Computed electron affinity and minimum direct gap for films with (010) faces that contain chlorine

The table gives the electron affinity and minimum direct gap of 6 films with (010) faces that contain chlorine, all of which I computed at the HSE06@PBE level using GPAW. For the crystal structures, I relied on a prior relaxation performed with r2SCAN.

```
crystal         crystal structure    film  electron affinity (eV)  minimum direct gap (eV)
KClO3(010)                 P2_1/m  14.0 Å                    0.93                    6.958
CaCl2(010)                   Pnnm   9.6 Å                    2.04                    6.781
BaCl2(010)                   Pnma   9.4 Å                    1.40                    6.282
BaCSNCl(010)               P2_1/m   9.3 Å                    1.17                    5.337
PbCl2(010)                   Pnma   6.7 Å                    4.24                    3.726
CsGeBr2Cl(010)                 Cm  12.0 Å                    2.80                    3.465
```

In general, the electron affinity is smaller where the minimum direct gap is larger, although the trend is not strict. Compare CaCl2(010) and BaCSNCl(010). The minimum direct gap of CaCl2(010) is larger (6.781 eV against 5.337 eV), but its electron affinity is larger (2.04 eV against 1.17 eV), contrary to the tendency. KClO3(010) shows the largest minimum direct gap in the table, 6.958 eV, while CsGeBr2Cl(010) shows the smallest, 3.465 eV.